Poisson's ratio, lattice parameter c, lattice thermal conductivity at 300 K and Young's modulus for crystals of space group Imm2 that contain phosphorus

Each row is one of 8 crystals of space group Imm2 that contain phosphorus. The columns hold Poisson's ratio, lattice parameter c, lattice thermal conductivity at 300 K and Young's modulus. The values come from PET-OMat-S+D3(BJ) calculations run in UPET.

```
crystal    Poisson's ratio  c (Å)  lattice thermal conductivity at 300 K (W/(m K))  Young's modulus (GPa)
In5AsP4              0.294   5.93                                            32.07                   76.3
Al2InSbP2            0.302   5.81                                            12.95                   79.4
Al2InAsP2            0.282   5.66                                            23.41                   97.9
Al5AsP4              0.275   5.49                                            40.88                  114.3
AuSi2P3              0.307   5.48                                             9.16                  117.7
Ga5AsP4              0.244   5.49                                            41.28                  119.7
Al2InP2N             0.285   5.25                                            25.44                  126.0
CuSi2P3              0.281   5.27                                            21.01                  133.9
```

A higher lattice thermal conductivity at 300 K tends to go with a lower Poisson's ratio. In5AsP4 and CuSi2P3 run against this tendency. The lattice thermal conductivity at 300 K of In5AsP4 is higher, at 32.07 W/(m K) against 21.01 W/(m K). Yet its Poisson's ratio is higher, at 0.294 against 0.281. For the 4 crystals that contain arsenic, the lattice thermal conductivity at 300 K averages 34.41 W/(m K). For all others it averages 17.14 W/(m K).